**Survey of volume per atom, elastic constant C13 and elastic constant C44 in crystals that contain tellurium**

Calculations with PET-OMAD-S in UPET 0.3.1 gave the volume per atom, elastic constant C13 and elastic constant C44 of the 12 crystals that contain tellurium shown below. Mean atomic mass is determined by the formula and was not calculated.

| crystal | structure | volume per atom (Å³) | C13 (GPa) | C44 (GPa) | mean atomic mass (u) |
|---|---|---|---|---|---|
| Mg6TeSe5 | R3 | 27.2 | 31.2 | 11.2 | 55.69 |
| Pb3Te2S | P-3m1 | 30.7 | 40.2 | 39.6 | 151.48 |
| Ge3Te2S | P-3m1 | 23.4 | 46.4 | 52.8 | 84.19 |
| ReWTeSe9 | P3m1 | 25.6 | 17.2 | 17.4 | 100.70 |
| Ge4TeS3 | R-3m | 20.6 | 51.9 | 58.2 | 64.29 |
| HgCdTe2 | P3m1 | 34.4 | 26.8 | 10.0 | 142.05 |
| CdPb2Te3 | P-3m1 | 31.1 | 35.3 | 24.3 | 151.60 |
| Be5CdTe6 | P31m | 23.8 | 26.3 | 25.6 | 76.92 |
| AgBiTe2 | R-3m | 28.2 | 43.0 | 26.5 | 143.01 |
| ZnCu2GeTe4 | I-42m | 26.8 | 44.9 | 30.8 | 96.94 |
| Hg5Te3Se2 | R3m | 32.3 | 30.5 | 10.3 | 154.37 |
| AgInTe2 | R-3m | 26.1 | 47.1 | 31.4 | 119.47 |

The elastic constant C44 ranges from 10.0 GPa for HgCdTe2 to 58.2 GPa for Ge4TeS3. A higher elastic constant C44 generally goes with a higher elastic constant C13. Be5CdTe6 and Mg6TeSe5 depart from this. Be5CdTe6 has the higher elastic constant C44 (25.6 GPa against 11.2 GPa), yet its elastic constant C13 is lower (26.3 GPa against 31.2 GPa). Averaged over the 3 crystals that contain sulfur, the elastic constant C44 is 50.2 GPa. The remaining crystals average 20.8 GPa.